Each of the 19 crystals of space group Cm that contain germanium below appears with its formation energy, Young's modulus, bulk modulus and mean nearest-neighbour distance, computed with PET-MAD-S 1.6 in UPET 0.3.1.

| crystal | formation energy (eV/atom) | Young's modulus (GPa) | bulk modulus (GPa) | mean nearest-neighbour distance (Å) |
|---|---|---|---|---|
| Si6GeSnC8 | -0.0458 | 372 | 194.4 | 1.897 |
| VWSi3Ge | -0.2450 | 358 | 181.2 | 2.572 |
| TaW3Si6Ge2 | -0.2041 | 364 | 180.2 | 2.609 |
| WMoSiGe3 | -0.0624 | 343 | 173.3 | 2.639 |
| TaWSi3Ge | -0.2421 | 333 | 168.8 | 2.627 |
| Zr4Si3Ge5 | -0.6273 | 183 | 105.7 | 2.634 |
| Si3Ge2SnC2 | 0.4364 | 163 | 105.5 | 2.094 |
| TaSi3Ge3C | 0.3553 | 70 | 94.5 | 2.119 |
| Si5Ge4PbC2 | 0.3255 | 138 | 91.8 | 2.135 |
| Si2Ge | 0.0026 | 126 | 81.5 | 2.368 |
| Si2Ge3Sn2C | 0.4095 | 98 | 72.8 | 2.273 |
| Si3Ge4Pb | 0.1462 | 95 | 66.2 | 2.443 |
| Si5GePb2 | 0.2722 | 87 | 65.8 | 2.471 |
| Si7GeSn4 | 0.1290 | 91 | 64.6 | 2.448 |
| Si3Ge2Sn3 | 0.1862 | 77 | 57.4 | 2.520 |
| Cu4SiGeTe6 | -0.1218 | 61 | 54.7 | 2.550 |
| Ge4Sb2IBr | 0.0595 | 43 | 31.6 | 2.838 |
| Ge2Sn2Te3Se | -0.1746 | 44 | 26.1 | 2.840 |
| Ge4Sn4Te7Se | -0.1590 | 40 | 25.8 | 2.840 |

Of all entries, Si6GeSnC8 has the highest Young's modulus (372 GPa) and Ge4Sn4Te7Se the lowest (40 GPa). Where the bulk modulus is higher, the Young's modulus is in most cases higher too. Compared with Si3Ge4Pb, TaSi3Ge3C has the higher bulk modulus (94.5 GPa against 66.2 GPa), but its Young's modulus, 70 GPa, is lower than the 95 GPa of Si3Ge4Pb. These results say nothing about whether each crystal can be made. Several exist only on paper.